The volume per atom and density of 10 crystals that contain zinc are tabulated below. I obtained them from calculations with PBE, carried out in VASP. Mean atomic mass is fixed by the formula, so it is not a result of these calculations.

```
crystal             mean atomic mass (u)  volume per atom (Å³)  density (g/cm³)
ZnSnN2 (Pmc2_1)                     53.0                 13.91            6.330
Cu2ZnSnS4 (I-4)                     54.9                 20.47            4.456
Zn4O (P-3m1)                        55.5                 13.68            6.737
KZn3 (P4/mmm)                       58.8                 24.97            3.911
Zn2In2Cl5 (Cmmm)                    59.7                 49.12            2.020
Zn2CdSeS2 (P4/mmm)                  64.4                 23.63            4.524
Zn3Se (P6_3/mmc)                    68.8                 19.20            5.948
ZnSe (P-6m2)                        72.2                 22.79            5.259
ZnSe (NiAs type)                    72.2                 19.57            6.124
Zn3CdTe4 (P1)                      102.4                 31.20            5.448
```

I find the largest volume per atom for Zn2In2Cl5, 49.12 Å³, and the smallest volume per atom for Zn4O, 13.68 Å³. The data show an inverse link between density and volume per atom, although some crystals may not follow it. I find that Zn3CdTe4 and Cu2ZnSnS4 break the tendency. Zn3CdTe4 has the higher density (5.448 g/cm³ to 4.456 g/cm³), while its volume per atom, 31.20 Å³, is larger than that of Cu2ZnSnS4, 20.47 Å³. Zn3CdTe4 is the denser of the two even with the larger volume per atom. The reason is the mean atomic mass, which is 102.4 u for Zn3CdTe4 and 54.9 u for Cu2ZnSnS4. Volumes from PBE are usually a little larger than measured, so the densities here are likely slightly low.